This table collects the calculated change in volume per atom, distance to the site's neighbours and maximum gap near the Fermi level of 18 bismuth-doped crystals. All values come from r2SCAN calculations carried out in the unnamed code.

```
crystal     crystal structure                                                                defect  change in volume (%)  mean distance to neighbours (Å)  max. gap near the Fermi level (eV)
VAg3Te4                 P-43m                                            Bi-doped, cell of 32 atoms                   0.1                             2.76                                0.42
MgTe                NiAs type                                            Bi-doped, cell of 48 atoms                   0.4                             2.99                                1.04
BaZr2SnO6                Pmm2                                            Bi-doped, cell of 40 atoms                   0.5                             2.46                                2.11
SiGe                    P-6m2  Bi-doped, +0.8% biaxial strain in the (0001) plane, cell of 36 atoms                   0.8                             2.67                                0.25
Ga4CdSb4Se                R3m                                            Bi-doped, cell of 40 atoms                   1.2                             2.76                                0.30
Sn2PbTeSe2               P2_1                                            Bi-doped, cell of 24 atoms                   1.2                             3.22                                0.41
CdSnO3                    R-3                                            Bi-doped, cell of 40 atoms                   1.6                             2.23                                0.83
NaSnP                  P6_3mc                                            Bi-doped, cell of 24 atoms                   1.7                             2.68                                0.54
InP               zinc blende                                            Bi-doped, cell of 32 atoms                   1.9                             2.76                                0.64
ZnO                  wurtzite                                            Bi-doped, cell of 48 atoms                   2.9                             2.23                                1.64
ZnTe                 wurtzite                                            Bi-doped, cell of 36 atoms                   3.0                             3.05                                1.33
Si5GeN8                   I-4                                            Bi-doped, cell of 56 atoms                   3.0                             2.16                                2.11
ZrHf2TiO8                 I-4                                            Bi-doped, cell of 24 atoms                   3.5                             2.32                                2.57
WO3                    P2_1/c                                            Bi-doped, cell of 32 atoms                   3.7                             2.07                                1.82
Si3Ge5Sn2                Imm2                                            Bi-doped, cell of 30 atoms                   3.7                             2.74                                0.30
ZrSiO4               I4_1/amd                                            Bi-doped, cell of 48 atoms                   3.7                             2.03                                2.62
Sr3GeO5                 P-43m                                            Bi-doped, cell of 36 atoms                   3.9                             2.08                                1.46
ScVO4                  I4_1/a                                            Bi-doped, cell of 24 atoms                   4.1                             2.00                                2.29
```

The largest distance to the site's neighbours in the table belongs to Bi-doped Sn2PbTeSe2, at 3.22 Å, and the smallest to Bi-doped ScVO4, at 2.00 Å. There is a general tendency for a larger distance to the site's neighbours to be accompanied by a smaller maximum gap near the Fermi level. Compare Bi-doped ZnTe with Bi-doped SiGe: the distance to the site's neighbours is 3.05 Å for Bi-doped ZnTe and 2.67 Å for Bi-doped SiGe, so larger for Bi-doped ZnTe, whereas the maximum gap near the Fermi level of Bi-doped ZnTe, 1.33 eV, is larger than that of Bi-doped SiGe, 0.25 eV. The comparison of Bi-doped MgTe with Bi-doped Si3Ge5Sn2 gives a further exception. The distance to the site's neighbours is 2.99 Å for Bi-doped MgTe and 2.74 Å for Bi-doped Si3Ge5Sn2, so Bi-doped MgTe has the larger distance to the site's neighbours, yet its maximum gap near the Fermi level of 1.04 eV is larger than the value of 0.30 eV for Bi-doped Si3Ge5Sn2. Of the crystals listed, 4 contain tellurium. Their mean distance to the site's neighbours is 3.00 Å, compared with 2.37 Å for the others.